I calculated the minimum direct gaps of 7 crystals that contain lithium with PBEsol0, using VASP, and the values are collected in the table below. Before these calculations I had relaxed the crystal structures with r2SCAN. The mean atomic mass I list is simply worked out from the formula of each crystal.

| crystal | structure | mean atomic mass (u) | minimum direct gap (eV) |
|---|---|---|---|
| LiAuTe4 | P2/c | 119.05 | 1.781 |
| LiInTe2 | I-42d | 94.24 | 2.774 |
| Li2MgGeSe4 | I-42m | 53.34 | 3.305 |
| LiInS2 | R-3m | 46.47 | 3.481 |
| LiCu7O4 | C2/m | 42.98 | 3.072 |
| LiInO2 | R-3m | 38.44 | 4.716 |
| LiLaTi2O6 | I-42m | 33.76 | 4.281 |

The minimum direct gap ranges from 1.781 eV for LiAuTe4 up to 4.716 eV for LiInO2. As far as I can see, mean atomic mass tends to drop as minimum direct gap rises in this set. An exception I noticed is Li2MgGeSe4: its minimum direct gap of 3.305 eV is above the 3.072 eV of LiCu7O4, but its mean atomic mass, 53.34 u, is higher than the 42.98 u I get for LiCu7O4.